Below are 12 crystals of space group Pmc2_1. Their Young's modulus and bulk modulus were calculated with PBE. The program was VASP. The column with the mean atomic mass needs no calculation. The formula determines it.

| crystal | mean atomic mass (u) | Young's modulus (GPa) | bulk modulus (GPa) |
|---|---|---|---|
| Al2PN | 24.74 | 167.7 | 121.9 |
| Ga2PN | 46.11 | 164.8 | 108.2 |
| SiGe | 50.36 | 132.4 | 72.5 |
| ZnCdO2 | 52.45 | 75.4 | 108.0 |
| Ni2SiGe | 54.53 | 182.5 | 149.0 |
| In2PN | 68.66 | 96.2 | 82.1 |
| Cu2ICl | 72.36 | 35.4 | 41.1 |
| NiIrSi2 | 76.77 | 202.5 | 185.4 |
| CoPtSi2 | 77.55 | 244.7 | 187.0 |
| CoAuSi2 | 78.02 | 175.7 | 147.7 |
| Cu2IBr | 83.47 | 36.3 | 40.1 |
| ZnCdTe2 | 108.25 | 43.9 | 39.1 |

The Young's modulus ranges from 35.4 GPa for Cu2ICl to 244.7 GPa for CoPtSi2. As a rule, a higher bulk modulus goes with a higher Young's modulus in this table. An exception is ZnCdO2. Its bulk modulus of 108.0 GPa is higher than the 72.5 GPa of SiGe. Its Young's modulus of 75.4 GPa is lower than the 132.4 GPa of SiGe. The Young's modulus falls steadily in the series Al2PN 167.7 GPa, Ga2PN 164.8 GPa, In2PN 96.2 GPa. Here one element is replaced by heavier members of its group.